Calculation of mean nearest-neighbour distance, density and formation energy for crystals that contain zirconium

For 10 crystals that contain zirconium, the mean nearest-neighbour distance, density and formation energy were calculated with MACE-MPA-0 using MACE, and the values are given below.

| crystal | mean nearest-neighbour distance (Å) | density (g/cm³) | formation energy (eV/atom) |
|---|---|---|---|
| Zr2HfMoC4 (Cm) | 2.21 | 8.119 | -0.244 |
| Zr2Ag (Cmmm) | 3.02 | 7.711 | 0.022 |
| La4ZrHf2O12 (R-3) | 2.16 | 7.519 | -3.651 |
| Zr2Ag (I4/mmm) | 3.05 | 7.479 | -0.108 |
| ZrHf2SiO8 (Cmm2) | 1.94 | 7.220 | -3.315 |
| BaZr2PbO6 (P4/mmm) | 2.29 | 6.819 | -2.959 |
| ZrSiO4 (Pmmm) | 1.90 | 4.682 | -2.847 |
| ZrTi3O8 (P2) | 1.90 | 4.502 | -3.246 |
| ZrSi3O8 (C222) | 1.81 | 4.107 | -2.789 |
| ZrSi3O8 (P3m1) | 1.65 | 2.073 | -2.961 |

Crystals with a higher density tend to have a larger mean nearest-neighbour distance as well. This tendency is not followed by Zr2HfMoC4 and Zr2Ag (I4/mmm). Although Zr2HfMoC4 has the higher density (8.119 g/cm³, compared with 7.479 g/cm³ for Zr2Ag (I4/mmm)), its mean nearest-neighbour distance of 2.21 Å is smaller than the 3.05 Å of Zr2Ag (I4/mmm). The 4 crystals that contain silicon have a mean density of 4.521 g/cm³. For the others, the mean is 7.025 g/cm³. Of all entries, Zr2HfMoC4 has the highest density, at 8.119 g/cm³, while ZrSi3O8 (P3m1) has the lowest, at 2.073 g/cm³.

These calculations do not establish that all of the crystals can be made. Some of them exist only on paper.